**Crystals of space group R3m that contain silicon: mean nearest-neighbour distance and formation energy**

PBEsol calculations in VASP supply the mean nearest-neighbour distance and formation energy for the 10 crystals of space group R3m that contain silicon of this table. Mean atomic masses come from the chemical formulas, not from the calculations.

```
crystal       mean nearest-neighbour distance (Å)  formation energy (eV/atom)  mean atomic mass (u)
Si3Pb7                                     2.7535                        0.42                   153
Al4SiPb                                    2.6660                        0.26                    57
Si3Sn7                                     2.6251                        0.11                    92
Si3Ge7                                     2.4132                        0.02                    59
Si3Ge                                      2.3629                        0.01                    39
Si4Ge                                      2.3600                        0.01                    37
Co2PdRu2Si10                               2.3486                       -0.43                    47
Co2Ni2IrSi10                               2.3047                       -0.54                    47
KSiAsO                                     2.0374                       -0.53                    40
NbSi6C7                                    1.9036                       -0.14                    25
```

As a rule, the mean nearest-neighbour distance is larger where the formation energy is higher, with some exceptions. One exception is NbSi6C7. It has a higher formation energy than Co2Ni2IrSi10, -0.14 eV/atom against -0.54 eV/atom, but a smaller mean nearest-neighbour distance, 1.9036 Å against 2.3047 Å. The series Si3Ge7 0.02 eV/atom, Si3Sn7 0.11 eV/atom, Si3Pb7 0.42 eV/atom changes a single element down its group, and the formation energy increases throughout. Whether each of these crystals can be made is not settled by such calculations. Some of them exist only on paper.